Poisson's ratio, elastic constant C13, static permittivity and refractive index, calculated with PBEsol in VASP, for 8 crystals of space group R-3m. Values are below.

```
crystal,Poisson's ratio,C13 (GPa),static relative permittivity,long-wavelength refractive index
AgHF2,0.47,49.51,7.23,1.574
NaAgF2,0.46,56.56,9.41,1.722
YAgS2,0.39,57.50,26.90,2.890
RbN3,0.39,14.44,4.54,1.496
NaAgBr2,0.35,26.02,9.29,2.036
Cs2O,0.28,2.21,11.66,2.160
Sr2PBr,0.24,19.93,12.48,2.387
LiYSe2,0.24,23.35,18.22,2.677
```

Refractive index and static permittivity tend to rise together here. There are exceptions. One case that does not fit: NaAgBr2 against NaAgF2. The refractive index of NaAgBr2 is higher (2.036 against 1.722). Its static permittivity is lower (9.29 against 9.41).